A look at surface energy, density of states near the Fermi level and maximum atomic spin moment in films with (101) faces

The table below gathers 12 films with (101) faces and gives their surface energy, density of states near the Fermi level and maximum atomic spin moment, all calculated with PBE in GPAW 26.7.0.

| crystal | crystal structure | film | surface energy (J/m²) | DOS within 0.2 eV of the Fermi level (states/eV per atom) | max. spin moment of an atom (μB) |
|---|---|---|---|---|---|
| CuRh2(101) | I4/mcm | 5.5 Å | 1.56 | 1.798 | 0.17 |
| LaCo2As2(101) | I4/mmm | 3.8 Å | 0.98 | 0.915 | 0.49 |
| KNi2S2(101) | I4/mmm | 7.3 Å | 0.30 | 0.906 | 0.59 |
| Co2B(101) | I4/mcm | 6.5 Å | 2.69 | 1.206 | 1.32 |
| CoPt(101) | P4/mmm | 8.7 Å | 1.71 | 1.195 | 1.96 |
| KFe2As2(101) | I4/mmm | 3.6 Å | 0.79 | 0.659 | 2.11 |
| CrSb2(101) | I4/mcm | 10.8 Å | 0.60 | 0.764 | 2.72 |
| FeNi(101) | P4/mmm | 8.2 Å | 2.15 | 0.899 | 2.80 |
| BaMn2P2(101) | I4/mmm | 10.9 Å | 1.12 | 0.688 | 2.82 |
| CsMn2P2(101) | I4/mmm | 11.1 Å | 0.76 | 0.564 | 2.93 |
| LaMn2Ge2(101) | I4/mmm | 11.4 Å | 1.36 | 0.757 | 3.03 |
| BaCr2As2(101) | I4/mmm | 11.8 Å | 0.85 | 0.687 | 3.12 |

Of all the crystals listed, BaCr2As2(101) has the largest maximum atomic spin moment, namely 3.12 μB, and CuRh2(101) the smallest, namely 0.17 μB. There is a general trend linking the two properties. Crystals whose maximum atomic spin moment is larger mostly have a density of states near the Fermi level that is lower. The comparison between LaMn2Ge2(101) and KFe2As2(101) breaks the pattern. The maximum atomic spin moment is 3.03 μB for LaMn2Ge2(101) and 2.11 μB for KFe2As2(101), but the density of states near the Fermi level of LaMn2Ge2(101), 0.757 states/eV per atom, is higher than the 0.659 states/eV per atom found for KFe2As2(101). Likewise, the maximum atomic spin moment of Co2B(101) is larger than that of LaCo2As2(101), 1.32 μB against 0.49 μB, and still its density of states near the Fermi level is higher, with 1.206 states/eV per atom for Co2B(101) compared with 0.915 states/eV per atom for LaCo2As2(101). The 3 crystals in the table that contain manganese have a mean maximum atomic spin moment of 2.93 μB, compared with 1.70 μB for the rest.